## Summary of effective electron mass and volume per atom for crystals that contain gallium

Below are the effective electron mass and volume per atom of 7 crystals that contain gallium. All values were calculated with PBEsol in VASP.

| crystal | electron mass (mₑ) | volume per atom (Å³) |
|---|---|---|
| GaIn3Hg2Se8 (C2) | 0.078 | 27.72 |
| Al2Ga3InAs4P2 (Pm) | 0.066 | 22.74 |
| Ga4As3P (R3m) | 0.048 | 22.00 |
| Y2GaN3 (R3) | 0.318 | 15.19 |
| YGa5N6 (Cm) | 0.175 | 12.34 |
| Y2ScAl2GaN6 (C2) | 0.363 | 11.17 |
| VGaO4 (P2/c) | 1.505 | 9.64 |

Crystals with a larger volume per atom mostly had a smaller effective electron mass. This did not hold for GaIn3Hg2Se8 and Ga4As3P. GaIn3Hg2Se8 had a larger volume per atom (27.72 Å³, against 22.00 Å³ for Ga4As3P), and yet its effective electron mass was larger: 0.078 mₑ against 0.048 mₑ.

Averaged over the 3 crystals that contain yttrium, the volume per atom was 12.90 Å³, compared with 20.52 Å³ for the others. GaIn3Hg2Se8 had the largest volume per atom, 27.72 Å³, and VGaO4 the smallest, 9.64 Å³.